**Table of band gaps for crystals that contain tantalum**

The table below lists the band gaps of 6 crystals that contain tantalum, calculated with B3LYP in Quantum ESPRESSO 7.5. The crystal structures had been relaxed with r2SCAN beforehand. No calculation is involved in the mean atomic mass, which is fixed by the chemical formula.

| crystal | mean atomic mass (u) | band gap (eV) |
|---|---|---|
| ScTaNbAlO8 (Cm) | 39.48 | 5.2 |
| Sc2TaNbO8 (Cm) | 40.98 | 5.2 |
| TaNb2VO10 (Cm) | 41.26 | 2.9 |
| TaVO5 (Pmc2_1) | 44.56 | 3.2 |
| TaNbO5 (Pmc2_1) | 50.55 | 4.3 |
| TaNbAl2O8 (Cm) | 37.98 | 5.5 |

The data suggest an inverse link between band gap and mean atomic mass, in the sense that a lower mean atomic mass is mostly found together with a larger band gap. A counterexample is provided by TaNbO5 and TaNb2VO10. The former has the larger band gap, 4.3 eV as opposed to 2.9 eV, but the higher mean atomic mass, 50.55 u as opposed to 41.26 u. Among the entries, TaNbAl2O8 has the largest band gap, at 5.5 eV, and TaNb2VO10 has the smallest band gap, at 2.9 eV.